For 7 crystals that contain lanthanum, the mean nearest-neighbour distances listed in the table are results of calculations carried out with UPET 0.3.1 at the PET-OMat-S+D3(BJ) level. The column of mean atomic masses derives from the formulas and not from the calculations.

```json
[
  {"crystal": "LaSBr (P4/nmm)", "mean nearest-neighbour distance (Å)": 2.894, "mean atomic mass (u)": 84},
  {"crystal": "LaAgTeSe (R3m)", "mean nearest-neighbour distance (Å)": 2.893, "mean atomic mass (u)": 113},
  {"crystal": "LaCuS2 (P2_1/c)", "mean nearest-neighbour distance (Å)": 2.449, "mean atomic mass (u)": 67},
  {"crystal": "LaAl2BiO6 (P4_2/mcm)", "mean nearest-neighbour distance (Å)": 2.021, "mean atomic mass (u)": 50},
  {"crystal": "La2LuAl3O9 (Cmmm)", "mean nearest-neighbour distance (Å)": 2.013, "mean atomic mass (u)": 45},
  {"crystal": "LaLuTa2O8 (C2)", "mean nearest-neighbour distance (Å)": 1.980, "mean atomic mass (u)": 67},
  {"crystal": "LaVO4 (I4_1/amd)", "mean nearest-neighbour distance (Å)": 1.859, "mean atomic mass (u)": 42}
]
```

Of the crystals in the table, LaSBr has the largest mean nearest-neighbour distance, at 2.894 Å, while LaVO4 has the smallest, at 1.859 Å. In most of these crystals a larger mean nearest-neighbour distance is matched by a higher mean atomic mass, although this holds as a tendency rather than a rule. One departure from the trend concerns LaAl2BiO6 and LaLuTa2O8. Although the mean nearest-neighbour distance of LaAl2BiO6 is larger, at 2.021 Å compared with 1.980 Å, its mean atomic mass is lower, 50 u against 67 u. LaSBr and LaAgTeSe have nearly the same mean nearest-neighbour distance, 2.894 Å and 2.893 Å, but clearly different mean atomic masses, 84 u and 113 u.